### Screening point defects in crystals that contain oxygen by maximum atomic spin moment and gap between filled and empty levels

The maximum atomic spin moment and gap between filled and empty levels shown below for 8 point defects in crystals that contain oxygen were calculated with PBEsol+D3, with every run done in GPAW. The atomic positions and cell shapes had already been relaxed with PBEsol, not with the method used for these calculations.

| crystal | crystal structure | defect | max. spin moment of an atom (μB) | gap between filled and empty levels (eV) |
|---|---|---|---|---|
| SiO2 | P3_121 | Si vacancy, cell of 26 atoms | 0.6 | 0.21 |
| SiGeO4 | C222_1 | Si vacancy, cell of 23 atoms | 0.6 | 1.23 |
| BaSb2O6 | P-31m | Sb vacancy, cell of 26 atoms | 0.4 | 0.31 |
| GaAgO2 | R-3m | O interstitial, cell of 29 atoms | 0.4 | 0.09 |
| Si3GeO8 | P-4 | Ga-doped, cell of 24 atoms | 0.3 | 0.25 |
| ZnGa2O4 | spinel | Zn vacancy, cell of 27 atoms | 0.3 | 0.00 |
| In2Cd3SnO8 | Cm | Hg-doped, cell of 28 atoms | 0.2 | 0.00 |
| CsIO3 | R3m | 25% Si, −1.6% biaxial strain in the (0001) plane | 0.1 | 0.00 |

- The 3 crystals that contain silicon have a mean gap between filled and empty levels of 0.56 eV, compared with 0.08 eV for the rest.
- Where the maximum atomic spin moment is larger, the gap between filled and empty levels is usually larger too.
- The rule does not hold for every pair. Although the Si vacancy in SiO2 has the larger maximum atomic spin moment (0.6 μB, compared with 0.4 μB for the Sb vacancy in BaSb2O6), its gap between filled and empty levels of 0.21 eV is smaller than the 0.31 eV of the Sb vacancy in BaSb2O6.